Table of volume per atom, Fermi velocity, density and density of states near the Fermi level for crystals of three elements

The table lists the volume per atom, Fermi velocity, density and density of states near the Fermi level of 8 crystals of three elements, as calculated with PBEsol+D3(BJ) in GPAW 26.7.0.

```
crystal	structure	volume per atom (Å³)	mean Fermi velocity (×10⁵ m/s)	density (g/cm³)	DOS within 0.2 eV of the Fermi level (states/eV per atom)
SrCuO2	P4/mmm	12.7	6.7	6.0	0.18
Li2AuSn	F-43m	15.9	10.8	8.6	0.24
InAuSb2	P-4m2	30.3	7.2	7.6	0.47
Li2GaAu	F-43m	13.9	10.7	8.4	0.28
CdSnSe2	P4/mmm	23.2	7.5	7.0	0.20
GaSbP2	P-4m2	23.6	5.7	4.5	0.52
CdSnTe2	P4/mmm	27.5	6.9	7.4	0.23
InCu2Au	F-43m	14.8	13.0	12.3	0.26
```

The density ranges from 4.5 g/cm³ for GaSbP2 to 12.3 g/cm³ for InCu2Au. As a rule, crystals whose Fermi velocity is higher also have a higher density. An exception is formed by CdSnSe2 and InAuSb2: CdSnSe2 has the higher Fermi velocity (7.5 ×10⁵ m/s against 7.2 ×10⁵ m/s), yet its density is lower (7.0 g/cm³ against 7.6 g/cm³).